# Results of a calculation of minimum direct gaps for crystals of three elements

In a series of Quantum ESPRESSO 7.5 calculations with PBE+D2, the minimum direct gaps were determined for 10 crystals of three elements, and the table summarizes the outcome. The structures used here were not relaxed in the present calculations but had previously been relaxed with PBEsol. The mean atomic mass listed for each crystal follows from its formula alone and does not come from the calculations.

```
crystal   structure  mean atomic mass (u)  minimum direct gap (eV)
MgZnO2           Cm                 30.42                    2.062
V2CdO6         C2/m                 34.48                    2.535
Al4GaAs5       Imm2                 55.23                    1.494
NbInO4         P2/c                 45.29                    3.451
MoSiSn       P3_212                 80.92                    0.364
V2ZnO6           C2                 29.25                    2.588
Al3AsP2        Imm2                 36.30                    1.581
AlBN2           R3m                 16.45                    3.806
ScIn3N4       P-43m                 55.68                    1.202
ScAl3N4       P-43m                 22.74                    3.725
```

The minimum direct gap and the mean atomic mass broadly move in opposite directions, so that crystals whose minimum direct gap is larger usually have a lower mean atomic mass. One pair that departs from this trend is NbInO4 and MgZnO2. Although the minimum direct gap of NbInO4 is larger (3.451 eV compared with 2.062 eV), its mean atomic mass of 45.29 u is higher than the 30.42 u found for MgZnO2.